The table listed the band gap, lattice parameter a and density of 7 crystals with the zinc-blende structure, calculated with PBE+SOC in VASP. The mean atomic mass listed for each crystal followed from its formula and was not computed.

```
crystal	band gap (eV)	a (Å)	density (g/cm³)	mean atomic mass (u)
InAs	0.00	6.19	5.3	94.87
InSb	0.00	6.64	5.4	118.29
GaSb	0.00	6.22	5.3	95.74
InP	0.42	5.96	4.6	72.90
SiGe	0.56	5.61	3.8	50.36
BAs	1.14	4.82	5.1	42.87
AlAs	1.40	5.73	3.6	50.95
```

The lattice parameter a ranged from 4.82 Å for BAs to 6.64 Å for InSb. The ranking by mean atomic mass matched the ranking by lattice parameter a without a single exception.

Down the group, the lattice parameter a rose at every step: InP 5.96 Å, InAs 6.19 Å, InSb 6.64 Å. Averaged over the 3 crystals that contain indium, the lattice parameter a was 6.26 Å, and over the rest 5.60 Å.